Given below are mean nearest-neighbour distance, minimum optical phonon frequency and maximum zone-centre phonon frequency without LO shift of 12 crystals that contain barium, as calculated with SevenNet-l3i5 using SevenNet.

```
crystal                mean nearest-neighbour distance (Å)  min. optical phonon at Γ (cm⁻¹)  max. phonon at Γ, no LO shift (cm⁻¹)
BaTiSe3 (P3m1)                                       2.761                             67.3                                257.55
BaSr2Zr3O9 (P-3m1)                                   2.266                           −128.3                                807.90
BaZrAl2Se6 (I-42m)                                   2.662                           −152.4                                273.03
Ba2TiRuO6 (P4/mmm)                                   2.182                           −212.3                                586.54
BaCoNiAs2 (I-4m2)                                    2.572                             32.2                                220.75
BaSrZr2O6 (Amm2)                                     2.234                            −35.9                                722.92
BaCa3Nb2Al2O12 (I4mm)                                2.080                           −167.9                                929.22
BaTiO3 (P4mm)                                        2.099                           −154.5                                561.16
Ba2VAsN4 (P4mm)                                      2.129                           −263.5                                759.71
Ba2NbFeO6 (P4/mmm)                                   2.179                           −118.8                                665.00
Ba2CuSe3 (P-6)                                       2.606                             18.1                                231.24
BaMgGe (half-Heusler)                                3.182                            145.9                                175.07
```

A tendency is seen: as the minimum optical phonon frequency rises, the mean nearest-neighbour distance mostly rises with it. Compare BaSrZr2O6 (minimum optical phonon frequency −35.9 cm⁻¹, mean nearest-neighbour distance 2.234 Å) with BaZrAl2Se6 (minimum optical phonon frequency −152.4 cm⁻¹, mean nearest-neighbour distance 2.662 Å). BaSrZr2O6 has the higher minimum optical phonon frequency, yet the smaller mean nearest-neighbour distance. At 3.182 Å, the mean nearest-neighbour distance of BaMgGe is the largest in the table. The smallest is that of BaCa3Nb2Al2O12, at 2.080 Å. Imaginary phonon frequencies are entered as negative numbers. Where one appears, the structure is not stable in this form.